# Defect formation energy and density of states near the Fermi level of point defects in crystals that contain niobium

For 7 point defects in crystals that contain niobium, the defect formation energy and density of states near the Fermi level were calculated at the PBEsol level using VASP. The results are collected in the following table.

| crystal | crystal structure | defect | defect formation energy (eV) | DOS within 0.4 eV of the Fermi level (states/eV per atom) |
|---|---|---|---|---|
| NbVO4 | I4_1md | O vacancy (next to 1 Nb and 2 V), cell of 35 atoms | 5.43 | 0.45 |
| NbRuO4 | Cmmm | O vacancy (next to 1 Nb and 2 Ru), cell of 23 atoms | 4.01 | 0.56 |
| Hf2Ta3NbN6 | P-6m2 | Nb-on-Hf antisite, cell of 48 atoms | 1.04 | 0.27 |
| KSrNbPO6 | F-43m | H interstitial, cell of 41 atoms | 1.68 | 0.31 |
| TiNbSi4 | F222 | Ti-on-Nb antisite, cell of 36 atoms | -0.07 | 0.28 |
| Ti2NbAl12Mo | Pmmm | Mo-on-Al antisite (site 6 of 6), cell of 32 atoms | 1.59 | 0.38 |
| ZrHfNb2O8 | Pmm2 | O vacancy (site 4 of 6), cell of 23 atoms | 4.54 | 0.33 |

- A higher density of states near the Fermi level mostly goes with a higher defect formation energy in this table.
- Compare the O vacancy in NbRuO4 and the O vacancy in NbVO4: the density of states near the Fermi level is 0.56 states/eV per atom for the O vacancy in NbRuO4 and 0.45 states/eV per atom for the O vacancy in NbVO4, so the O vacancy in NbRuO4 has the higher density of states near the Fermi level. Its defect formation energy, however, is lower: 4.01 eV against 5.43 eV.
- Of all entries, the O vacancy in NbRuO4 has the highest density of states near the Fermi level (0.56 states/eV per atom) and the Nb-on-Hf antisite in Hf2Ta3NbN6 the lowest (0.27 states/eV per atom).

Only neutral defects are considered, and the reference for exchanged atoms is the pure elements.